## Table of films with (110) faces with work function and mean nearest-neighbour distance

The following table holds work function and mean nearest-neighbour distance of 9 films with (110) faces, as computed with PBE in GPAW 26.7.0.

| crystal | crystal structure | film | work function (eV) | mean nearest-neighbour distance (Å) |
|---|---|---|---|---|
| SrCa(110) | P4/mmm | 8.6 Å | 2.535 | 3.99 |
| Sr2Ge(110) | Pnma | 6.6 Å | 2.768 | 3.07 |
| MoSi2(110) | I4/mmm | 6.8 Å | 4.165 | 2.57 |
| AlGeAsSe(110) | P4/mmm | 10.9 Å | 4.257 | 2.59 |
| TiPtGe(110) | half-Heusler | 6.4 Å | 4.282 | 2.54 |
| TiTaRu2(110) | P4/mmm | 4.4 Å | 4.289 | 2.58 |
| AlCu(110) | – | 10 Å, Al at the surface | 4.451 | 2.60 |
| WMoSi3Ge(110) | P4mm | 4.6 Å | 4.497 | 2.55 |
| FeRu(110) | CsCl type | 6.3 Å | 4.848 | 2.52 |

FeRu(110) has the largest work function in the table, at 4.848 eV, and SrCa(110) the smallest, at 2.535 eV. We see a general tendency for a larger mean nearest-neighbour distance to go with a smaller work function. Compare AlCu(110) with MoSi2(110): the mean nearest-neighbour distance of AlCu(110) is larger (2.60 Å against 2.57 Å), and still its work function is larger, at 4.451 eV against 4.165 eV.